Using VASP with PBE, we calculated the maximum gap near the Fermi level, outward shift of the neighbours and maximum shift of a host atom for 12 point defects in crystals that contain titanium. The table shows what came out.

```
crystal    crystal structure                                                                              defect  max. gap near the Fermi level (eV)  mean outward shift of neighbours (Å)  max. shift of a host atom (Å)
PbTiO3                  P4mm  O vacancy (2-fold site), +0.5% biaxial strain in the (001) plane, cell of 29 atoms                                0.95                                 0.130                           0.21
TiSiN2O                   Cc                                 N vacancy (next to 2 Si and 1 Ti), cell of 29 atoms                                1.60                                -0.111                           0.18
TiSnPb2O6               Pmm2                                           O vacancy (site 4 of 5), cell of 29 atoms                                1.58                                 0.006                           0.73
ZrHfTi2O8               Cmm2                                   Zr-on-Ti antisite (site 2 of 2), cell of 24 atoms                                2.42                                 0.091                           0.13
HfTiPb2O6               P4mm                                 O vacancy (next to 1 Hf and 1 Ti), cell of 29 atoms                                1.19                                 0.141                           0.25
HfTiO4                  Pmma                                                 Ti-on-Hf antisite, cell of 24 atoms                                3.49                                -0.108                           0.11
TiGa2O5                 C2/c                                           O vacancy (site 3 of 3), cell of 31 atoms                                1.21                                 0.002                           0.29
SrTiO3                  P4mm                                           O vacancy (4-fold site), cell of 39 atoms                                2.09                                 0.180                           0.20
Li5TiP3                 C2/c                                          Li vacancy (site 2 of 3), cell of 35 atoms                                0.71                                -0.046                           0.28
TiMnO3                   R-3                                                        Mn vacancy, cell of 39 atoms                                0.86                                 0.163                           0.19
Zr2HfTiO8              P-42m                                                 Ti-on-Zr antisite, cell of 24 atoms                                2.65                                -0.015                           0.19
Ba2ZrTiO6              Fm-3m                                                 Ti-on-Zr antisite, cell of 40 atoms                                2.37                                -0.073                           0.17
```

On the whole, the maximum shift of a host atom goes down as the maximum gap near the Fermi level goes up: where the maximum gap near the Fermi level is larger, the maximum shift of a host atom tends to be smaller. The tendency does not hold everywhere. Compare the O vacancy in TiSnPb2O6 and the Mn vacancy in TiMnO3: the maximum gap near the Fermi level is 1.58 eV for the O vacancy in TiSnPb2O6 and 0.86 eV for the Mn vacancy in TiMnO3, while the maximum shift of a host atom is 0.73 Å for the O vacancy in TiSnPb2O6 and 0.19 Å for the Mn vacancy in TiMnO3, so the maximum shift of a host atom of the O vacancy in TiSnPb2O6 is larger. The tendency does not hold for the O vacancy in TiGa2O5 and the O vacancy in PbTiO3 either. The maximum gap near the Fermi level is larger for the O vacancy in TiGa2O5 (1.21 eV) than for the O vacancy in PbTiO3 (0.95 eV), but the maximum shift of a host atom of the O vacancy in TiGa2O5 is larger, 0.29 Å as opposed to 0.21 Å.